### Crystals of space group R3m: volume per atom and minimum optical phonon frequency

We calculate the volume per atom and minimum optical phonon frequency of 12 crystals of space group R3m. We use PBEsol and run the calculations in VASP. The table below shows the results.

| crystal | volume per atom (Å³) | min. optical phonon at Γ (cm⁻¹) |
|---|---|---|
| NbSi3C4 | 11.251 | 40.1 |
| ScGaIn2N4 | 11.436 | 90.9 |
| ZnHgO2 | 14.247 | 24.8 |
| CdHgO2 | 17.005 | 20.7 |
| CsIO3 | 19.534 | 81.1 |
| KCNO | 19.724 | 116.0 |
| Si6SnPb | 23.589 | 45.1 |
| MgHgS2 | 23.954 | 43.2 |
| AlIn4AsP4 | 24.878 | 35.4 |
| NaBiSeS | 24.884 | 83.0 |
| Li3NbTe3Se | 33.047 | 27.3 |
| In2BiSb | 36.268 | 25.6 |

We find no clear link between the volume per atom and the minimum optical phonon frequency in these crystals. A similar volume per atom does not mean a similar minimum optical phonon frequency. AlIn4AsP4 has 24.878 Å³ and NaBiSeS has 24.884 Å³, but the minimum optical phonon frequency is 35.4 cm⁻¹ for AlIn4AsP4 and 83.0 cm⁻¹ for NaBiSeS.